Table of minimum direct gaps for crystals of space group R32

The table below lists the minimum direct gaps of 8 crystals of space group R32, calculated with PBE0 in VASP 6.6.1. These calculations start from structures relaxed with PBE. The mean atomic mass follows from the formula alone and is not computed.

\begin{tabular}{lrr}
\hline
crystal & minimum direct gap (eV) & mean atomic mass (u) \\
\hline
YAl5N6 & 4.02 & 25.7 \\
Al5InN6 & 4.06 & 27.8 \\
BaSc2TiO6 & 4.24 & 37.1 \\
YAl2InO6 & 4.53 & 35.4 \\
AlInO3 & 4.97 & 38.0 \\
Al5BN6 & 5.62 & 19.1 \\
YAlO3 & 6.64 & 32.8 \\
ScAlO3 & 7.10 & 24.0 \\
\hline
\end{tabular}

Knowing the minimum direct gap of a crystal in this table says little about its mean atomic mass.